# Table: ionisation energy, surface energy and electron affinity of films that contain magnesium

This table covers 13 films that contain magnesium. It shows ionisation energy, surface energy and electron affinity. These were computed with PBEsol, using VASP 6.6.1.

| crystal | crystal structure | film | ionisation energy (eV) | surface energy (J/m²) | electron affinity (eV) |
|---|---|---|---|---|---|
| Mg3HgTe2S2(11-20) | P3m1 | 10.8 Å | 5.248 | 0.257 | 3.7 |
| MgPbSe2(11-20) | R-3m | 4.1 Å | 5.289 | 0.298 | 3.0 |
| MgCdTe2(110) | I-42d | 11.4 Å | 5.563 | 0.321 | 3.7 |
| Mg4HgTe5(100) | I-4 | 10.2 Å | 5.564 | 0.475 | 4.0 |
| Mg2Sn(111) | antifluorite | 11.7 Å | 3.429 | 0.515 | 3.2 |
| Mg3Te2S(11-20) | P-3m1 | 10.0 Å | 4.688 | 0.602 | 4.2 |
| BaMgSi(100) | P4/nmm | 4.6 Å | 2.022 | 0.647 | 1.6 |
| Mg3Cd2O5(010) | Immm | 6.7 Å | 5.128 | 0.754 | 3.5 |
| MgZn4S5(100) | I-4 | 17.1 Å | 6.042 | 0.984 | 4.4 |
| MgZnCdO3(11-20) | P3m1 | 5.0 Å | 5.637 | 1.006 | 4.1 |
| MgWO4(001) | P2/c | 7.4 Å | 6.918 | 1.318 | 4.1 |
| MgZn2O3(001) | Immm | 9.0 Å | 5.809 | 1.719 | 5.0 |
| MgSn2O5(001) | Cmcm | 15.3 Å | 6.528 | 1.757 | 5.5 |

Sort the crystals by surface energy. The electron affinity then mostly rises along the list. So a higher surface energy tends to go with a larger electron affinity. Compare BaMgSi(100) with Mg3HgTe2S2(11-20). BaMgSi(100) has the higher surface energy: 0.647 J/m² against 0.257 J/m². Its electron affinity is smaller, though: 1.6 eV against 3.7 eV. Consider the 5 crystals that contain oxygen. On average their surface energy is 1.311 J/m². The remaining crystals average 0.512 J/m².